### Band gaps, computed for crystals of space group P1

GPAW 26.7.0 calculations with PBEsol supplied the band gaps of the 11 crystals of space group P1 tabulated below. All structures were first relaxed with PBE. Unlike the other columns, the mean atomic mass requires no calculation beyond the formula.

| crystal | mean atomic mass (u) | band gap (eV) |
|---|---|---|
| Li3TaTe4O12 | 45 | 2.982 |
| AlGa4Sb3AsP | 78 | 0.199 |
| WO3 | 58 | 2.802 |
| ZrSi2SnO8 | 33 | 3.211 |
| Li3NbTe4O12 | 41 | 2.950 |
| LuYNb2O8 | 48 | 2.787 |
| Al2GaInSb4 | 91 | 0.228 |
| Li3VTe4O12 | 39 | 1.924 |
| Mg2WMoH4O10 | 27 | 4.061 |
| Ni4SbAsP2S4 | 52 | 0.000 |
| LiAuS2 | 67 | 0.324 |

Between Ni4SbAsP2S4, at 0.000 eV, and Mg2WMoH4O10, at 4.061 eV, lie all other band gaps of the table. A higher mean atomic mass goes, on the whole, with a smaller band gap. Against the trend, Li3TaTe4O12 combines a higher mean atomic mass than Li3VTe4O12 (45 u versus 39 u) with a larger band gap (2.982 eV versus 1.924 eV). Also at odds with the tendency is Al2GaInSb4 relative to Ni4SbAsP2S4. Its mean atomic mass (91 u) is higher than that of Ni4SbAsP2S4 (52 u), and still its band gap (0.228 eV) is larger than the value for Ni4SbAsP2S4 (0.000 eV). Down one group of the periodic table, with only one element changed, the band gap rises at each step: Li3VTe4O12 1.924 eV, Li3NbTe4O12 2.950 eV, Li3TaTe4O12 2.982 eV.